# Table of minimum direct gaps for crystals of space group Pmc2_1

The table below lists minimum direct gaps for 9 crystals of space group Pmc2_1, calculated with r2SCAN in VASP 6.6.1. The structures used here come from earlier relaxations with PBEsol. The mean atomic mass needs no calculation, since it follows from the formula of each crystal.

| crystal | mean atomic mass (u) | minimum direct gap (eV) |
|---|---|---|
| ZnCdO2 | 52.45 | 0.450 |
| GaInN2 | 53.14 | 0.874 |
| Ge2SeS | 64.07 | 1.123 |
| ZnCdSeS | 72.21 | 1.577 |
| YGaN2 | 46.66 | 1.692 |
| InAlN2 | 42.45 | 1.820 |
| ScGaN2 | 35.67 | 2.989 |
| GaAlN2 | 31.18 | 3.559 |
| Mg3ZnSi2O8 | 23.03 | 4.962 |

Of all entries, Mg3ZnSi2O8 shows the largest minimum direct gap (4.962 eV) and ZnCdO2 the smallest (0.450 eV). Broadly, a larger minimum direct gap comes with a lower mean atomic mass in this table, although the pattern is not strict. For ZnCdSeS and ZnCdO2 the order is different: ZnCdSeS has the larger minimum direct gap (1.577 eV versus 0.450 eV), while its mean atomic mass (72.21 u) is higher than that of ZnCdO2 (52.45 u).